The densities of states near the Fermi level of 6 crystals of space group P6_3/mmc that contain nitrogen were obtained from LDA calculations run in SIESTA 5.4.2, and the results are tabulated here. The mean atomic mass was obtained from the formula of each crystal, not from the calculations.

| crystal | DOS within 0.2 eV of the Fermi level (states/eV per atom) | mean atomic mass (u) |
|---|---|---|
| Ti2InN | 0.5 | 56 |
| InSn2N | 0.3 | 92 |
| MoN | 0.4 | 55 |
| Zr2InN | 0.4 | 78 |
| SnCN2 | 0.1 | 40 |
| WMoN2 | 0.4 | 77 |

The mean atomic masses did not follow the densities of states near the Fermi level in any clear way. The highest density of states near the Fermi level in the table, 0.5 states/eV per atom, was found for Ti2InN. The lowest, 0.1 states/eV per atom, was found for SnCN2.